**Crystals that contain germanium: mean nearest-neighbour distance and maximum atomic spin moment**

For each of 9 crystals that contain germanium, the table shows the mean nearest-neighbour distance and maximum atomic spin moment. These figures were computed with rev-vdW-DF2, using VASP.

| crystal | mean nearest-neighbour distance (Å) | max. spin moment of an atom (μB) |
|---|---|---|
| VGe2SbS5 (P3m1) | 2.579 | 1.95 |
| MnGe (P2_13) | 2.414 | 2.05 |
| Mn2CoNiGe2 (P-6m2) | 2.414 | 2.61 |
| V4Ge3Sn2C3 (P3m1) | 2.205 | 1.47 |
| CuGe2Sn3O6 (P4mm) | 2.118 | 0.09 |
| Mn3GeO4 (Cm) | 2.019 | 4.15 |
| Zn2Cu3Ge3O8 (P4mm) | 1.990 | 0.11 |
| CdNiGe2O4 (Cm) | 1.950 | 1.19 |
| Mn2GePbO6 (P4mm) | 1.930 | 2.61 |

Knowing the mean nearest-neighbour distance of a crystal here says little about its maximum atomic spin moment. The 4 crystals that contain manganese have a mean maximum atomic spin moment of 2.85 μB. For the others, the mean is 0.96 μB.